### Computed estimated Vickers hardness and volume per atom for a set of crystals of space group P-43m

In this example we consider 10 crystals of space group P-43m. For each of them the estimated Vickers hardness and volume per atom were calculated at the WC level using SIESTA 5.4.2, and the results are collected in the following table.

| crystal | estimated Vickers hardness (GPa) | volume per atom (Å³) |
|---|---|---|
| SiC7 | 50.9 | 7.0 |
| Si5Sn3 | 6.2 | 25.4 |
| Ga4As3P | 6.6 | 22.6 |
| Al3InP4 | 6.2 | 21.9 |
| Si7C | 10.6 | 17.4 |
| GaIn3Sb4 | 3.2 | 33.7 |
| Si7Ge | 8.9 | 20.7 |
| Ga4Sb3P | 5.0 | 26.8 |
| Ga3InSb4 | 3.9 | 30.7 |
| AlIn3P4 | 5.2 | 24.5 |

The table suggests an inverse connection between volume per atom and estimated Vickers hardness. Crystals with a larger volume per atom usually show a lower estimated Vickers hardness. The trend does not hold for Si5Sn3 and AlIn3P4. Although the volume per atom of Si5Sn3 is larger (25.4 Å³ compared with 24.5 Å³), its estimated Vickers hardness of 6.2 GPa is higher than the 5.2 GPa of AlIn3P4.